## On the electron affinity and ionisation energy of films that contain aluminium

The following table gives calculated values of the electron affinity and ionisation energy for 9 films that contain aluminium. All calculations were carried out with vdW-DF in SIESTA. The atomic positions and cells had been relaxed with PBEsol before the present calculations were made.

```
crystal          crystal structure                   film  electron affinity (eV)  ionisation energy (eV)
Sc2AlN3(10-10)               P-3m1                 10.7 Å                   2.821                    3.77
ScAlGaN3(110)                 I4mm                  6.5 Å                   2.558                    4.14
Al2CdSnSb4(010)                 Cm                 11.2 Å                   4.174                    4.63
AlGaPN(11-20)                    –  8 Å, N at the surface                   4.745                    4.96
AlGaSe3(010)                    Cm                  7.6 Å                   4.163                    5.23
GaAlP2(11-20)                    –  8 Å, P at the surface                   4.183                    5.63
MgAlGaO4(11-20)                R3m                  7.9 Å                   3.265                    5.85
AlInO3(11-20)                  R3c                 10.3 Å                   4.751                    6.70
AlGaO3(11-20)                  R3c                  9.8 Å                   4.856                    7.19
```

Of all the crystals listed, AlGaO3(11-20) had the largest electron affinity and ScAlGaN3(110) the smallest. Crystals with a higher ionisation energy tended to have a larger electron affinity as well. An exception was found in MgAlGaO4(11-20) and AlGaPN(11-20). Although the ionisation energy was higher for MgAlGaO4(11-20) (5.85 eV) than for AlGaPN(11-20) (4.96 eV), the electron affinity of MgAlGaO4(11-20) was smaller: 3.265 eV against 4.745 eV.